# The ionisation energy and electron affinity of single layers

Here we look at 7 single layers. For each one, the table gives the ionisation energy and electron affinity, calculated with PBE+D2 using Quantum ESPRESSO. Before these calculations, the crystal structures had been relaxed with a different method, PBE+D3(BJ).

| crystal | ionisation energy (eV) | electron affinity (eV) |
|---|---|---|
| GaGeTe | 5.01 | 4.065 |
| ZrBrN | 6.41 | 4.558 |
| MoSe2 | 5.30 | 3.740 |
| ZrNCl | 6.68 | 4.763 |
| CuAgF4 | 7.34 | 7.246 |
| MoS2 | 5.92 | 4.135 |
| NbIBrO | 5.54 | 4.737 |

The electron affinity runs from 3.740 eV for MoSe2 up to 7.246 eV for CuAgF4. There is a tendency here: a higher ionisation energy usually goes along with a larger electron affinity. The trend is not followed by ZrBrN and NbIBrO. The ionisation energy of ZrBrN is higher (6.41 eV, against 5.54 eV for NbIBrO), while the electron affinity of ZrBrN, at 4.558 eV, is smaller than the 4.737 eV of NbIBrO.